**Maximum atomic spin moment and lattice parameter c for a set of crystals of the WC type**

Here you find 8 crystals of the WC type. For each of them, the maximum atomic spin moment and lattice parameter c were calculated with PBEsol in GPAW, and the table shows the results.

| crystal | max. spin moment of an atom (μB) | c (Å) |
|---|---|---|
| VC | 0.480 | 2.66 |
| TiP | 0.397 | 3.21 |
| ZnCo | 1.331 | 4.11 |
| CoPd | 1.937 | 4.20 |
| NbCo | 0.697 | 4.21 |
| MnPd | 3.611 | 4.24 |
| MgCo | 1.382 | 4.26 |
| CdCo | 1.533 | 4.42 |

The maximum atomic spin moment ranges from 0.397 μB for TiP to 3.611 μB for MnPd. If you compare the maximum atomic spin moment and the lattice parameter c column, you will see that a larger maximum atomic spin moment mostly goes with a larger lattice parameter c. One exception is CoPd, whose maximum atomic spin moment of 1.937 μB is larger than the 1.382 μB of MgCo, whilst its lattice parameter c, 4.20 Å, is smaller than 4.26 Å.